For 7 crystals of space group I-4m2 I calculated the densities of states near the Fermi level with WC, using GPAW 26.7.0. The results are in the table below. I used structures that had already been relaxed with PBEsol. I took the mean atomic mass straight from the formula, not from the calculations.

```
crystal,mean atomic mass (u),DOS within 0.2 eV of the Fermi level (states/eV per atom)
Si2C,23,0.214
SiGe,50,0.362
Ga2InSb2As,95,0.381
GeSn,96,0.429
Ga2GeTe4,103,0.576
Hf4CN,123,0.393
TaGe,127,0.563
```

Sorting by mean atomic mass puts the crystals roughly, but not exactly, in order of rising density of states near the Fermi level. One case against the trend: for Hf4CN the mean atomic mass is 123 u and the density of states near the Fermi level is 0.393 states/eV per atom, for GeSn the mean atomic mass is 96 u and the density of states near the Fermi level is 0.429 states/eV per atom. The higher mean atomic mass here comes with the lower density of states near the Fermi level.